**Work function and mean nearest-neighbour distance of films with (100) faces**

The table below lists the work function and mean nearest-neighbour distance of 10 films with (100) faces, calculated with PBE in VASP 6.6.1.

| crystal | crystal structure | film | work function (eV) | mean nearest-neighbour distance (Å) |
|---|---|---|---|---|
| SnSb(100) | P4/mmm | 12.4 Å | 4.1 | 3.00 |
| Li3Mg2(100) | C2/m | 21.6 Å | 3.6 | 2.92 |
| ZrSiS(100) | P4/nmm | 8.9 Å | 4.5 | 2.57 |
| BaMnCoAs2(100) | I-4m2 | 4.0 Å | 4.0 | 2.53 |
| TaNbP2(100) | Imm2 | 10.0 Å | 4.6 | 2.50 |
| YCoIrSi2(100) | I-4m2 | 4.0 Å | 4.2 | 2.37 |
| Pd3Pt3Te2S4(100) | – | 9 Å, Te at the surface | 4.8 | 2.37 |
| Rb3PtO2(100) | P4_2/mnm | 6.5 Å | 2.1 | 2.30 |
| ScGaInN3(100) | P2_1/m | 16.7 Å | 5.1 | 2.14 |
| HfTiN2(100) | P4/nmm | 9.4 Å | 3.5 | 2.10 |

In this table, the mean nearest-neighbour distance and the work function are not related in any clear way. Of all the crystals here, SnSb(100) has the largest mean nearest-neighbour distance (3.00 Å), while HfTiN2(100) has the smallest (2.10 Å).